### Table of maximum shift of a host atom, outward shift of the neighbours and defect formation energy for a set of zirconium vacancies

Using SevenNet with SevenNet-l3i5+D3(BJ), we computed the maximum shift of a host atom, outward shift of the neighbours and defect formation energy for a set of 9 zirconium vacancies, listed in the table that follows.

| crystal | crystal structure | defect | max. shift of a host atom (Å) | mean outward shift of neighbours (Å) | defect formation energy (eV) |
|---|---|---|---|---|---|
| Zr2N2O | P2_1/m | Zr vacancy (4-fold site), cell of 39 atoms | 0.30 | 0.10 | 10.49 |
| Zr2HfTiO8 | I-4 | Zr vacancy (4-fold site), cell of 23 atoms | 0.52 | 0.22 | 15.98 |
| ZrSiO4 | I4_1/a | Zr vacancy, cell of 23 atoms | 0.21 | 0.11 | 16.37 |
| ZrHfO4 | P-4m2 | Zr vacancy, cell of 23 atoms | 0.38 | 0.06 | 16.27 |
| ZrHfSe3S | P3m1 | Zr vacancy, cell of 23 atoms | 1.19 | 0.24 | 6.49 |
| ZrO2 | P4_2/nmc | Zr vacancy, cell of 47 atoms | 0.22 | 0.05 | 16.34 |
| ZrHfS4 | P2/m | Zr vacancy, cell of 23 atoms | 1.00 | −0.11 | 7.19 |
| Zr3GeO8 | I-42m | Zr vacancy (4-fold site), cell of 23 atoms | 0.25 | 0.06 | 16.77 |
| Mg2ZrO4 | Imma | Zr vacancy, cell of 27 atoms | 0.26 | 0.21 | 15.05 |

Sorting the table by defect formation energy shows that the maximum shift of a host atom mostly goes the other way, so a higher defect formation energy tends to go with a smaller maximum shift of a host atom. Compare the Zr vacancy in Zr2HfTiO8 with the Zr vacancy in Zr2N2O: the defect formation energy is higher for the Zr vacancy in Zr2HfTiO8 (15.98 eV against 10.49 eV), while the maximum shift of a host atom is larger (0.52 Å against 0.30 Å). The defect formation energy spans from 6.49 eV for the Zr vacancy in ZrHfSe3S up to 16.77 eV for the Zr vacancy in Zr3GeO8. Defect energies are for neutral defects, with atoms exchanged with the pure elements.